### Calculated elastic constant C12, elastic constant C44, elastic constant C33 and mean nearest-neighbour distance of crystals that contain hafnium

Each row gives the elastic constant C12, elastic constant C44, elastic constant C33 and mean nearest-neighbour distance of one of 7 crystals that contain hafnium, as calculated with MACE-MPA-0 in MACE.

```
crystal     structure  C12 (GPa)  C44 (GPa)  C33 (GPa)  mean nearest-neighbour distance (Å)
Hf3Al2MoN2       P3m1       84.7      89.53        251                                 2.36
HfNb2SiC2        P3m1      128.0      81.38        268                                 2.31
HfRuB           P-62m      133.5     121.53        325                                 2.42
NaLaHf2O6      P4/mmm       80.0      61.03        331                                 2.21
HfNbSi2O8       I-4m2       77.5      93.82        449                                 1.72
HfTa2O6        I4/mmm      316.5      20.95        530                                 2.17
Hf2MoN3        I4/mmm      265.8      71.98        538                                 2.20
```

Mean nearest-neighbour distance ranges from 1.72 Å for HfNbSi2O8 to 2.42 Å for HfRuB. Where the mean nearest-neighbour distance is larger, the elastic constant C33 is mostly lower. Compare Hf2MoN3 with HfNbSi2O8: mean nearest-neighbour distance 2.20 Å against 1.72 Å, elastic constant C33 538 GPa against 449 GPa. The mean nearest-neighbour distance of Hf2MoN3 is larger, yet its elastic constant C33 is higher. NaLaHf2O6 (mean nearest-neighbour distance 2.21 Å) and Hf2MoN3 (mean nearest-neighbour distance 2.20 Å) are close in mean nearest-neighbour distance but differ clearly in elastic constant C33, 331 GPa against 538 GPa.